Table of density of states near the Fermi level and lattice parameter a for crystals of space group I4/mmm that contain silicon

For 8 crystals of space group I4/mmm that contain silicon, the table gives the density of states near the Fermi level and lattice parameter a as calculated with rSCAN in VASP 6.6.1.

```
crystal   DOS within 0.2 eV of the Fermi level (states/eV per atom)  a (Å)
WSi2                                                            0.1  3.210
HfCo2Si2                                                        0.4  3.698
HfNi2Si2                                                        0.5  3.723
YNi2Si2                                                         0.6  3.946
LuPd2Si2                                                        0.5  4.076
LaNi2Si2                                                        0.7  4.101
SrPd2Si2                                                        0.5  4.309
NdAu2Si2                                                        0.7  4.322
```

In most cases, a larger lattice parameter a goes together with a higher density of states near the Fermi level. The tendency does not hold for SrPd2Si2 and YNi2Si2. With 4.309 Å against 3.946 Å, SrPd2Si2 has the larger lattice parameter a, yet its density of states near the Fermi level (0.5 states/eV per atom) is lower than that of YNi2Si2 (0.6 states/eV per atom). The lattice parameter a ranges from 3.210 Å for WSi2 to 4.322 Å for NdAu2Si2.